Tabulated electron affinity, ionisation energy and minimum direct gap of films that contain iodine

The table below lists the electron affinity, ionisation energy and minimum direct gap of 8 films that contain iodine, calculated with HSEsol in VASP 6.6.1. All calculations start from structures relaxed beforehand with PBE.

| crystal | crystal structure | film | electron affinity (eV) | ionisation energy (eV) | minimum direct gap (eV) |
|---|---|---|---|---|---|
| CsRbI2(110) | – | 11 Å, Rb at the surface | 1.8 | 6.1 | 4.274 |
| KI(110) | CsCl type | 6.1 Å | 1.8 | 5.8 | 4.052 |
| Y3C2I(11-20) | P-3m1 | 3.7 Å | 2.0 | 2.4 | 0.373 |
| BiSeI(010) | Pnma | 6.3 Å | 4.0 | 6.1 | 2.098 |
| CsKI2(110) | – | 11 Å, K at the surface | 1.9 | 6.2 | 4.230 |
| CsI(110) | – | 11 Å, Cs at the surface | 1.5 | 5.9 | 4.384 |
| CsPbI3(010) | Pnma | 4.9 Å | 2.9 | 6.7 | 3.815 |
| CsTlI2(110) | – | 11 Å, Tl at the surface | 2.9 | 6.4 | 3.592 |

The minimum direct gap ranges from 0.373 eV for Y3C2I(11-20) to 4.384 eV for CsI(110). A crystal with a larger electron affinity usually has a smaller minimum direct gap, with some exceptions. The comparison of CsPbI3(010) with Y3C2I(11-20) departs from the trend: the electron affinity is 2.9 eV for CsPbI3(010) and 2.0 eV for Y3C2I(11-20), but the minimum direct gap is 3.815 eV and 0.373 eV, so CsPbI3(010) has the larger value. Of the crystals in the table, 5 contain caesium. Their mean minimum direct gap is 4.059 eV, against 2.174 eV for the others.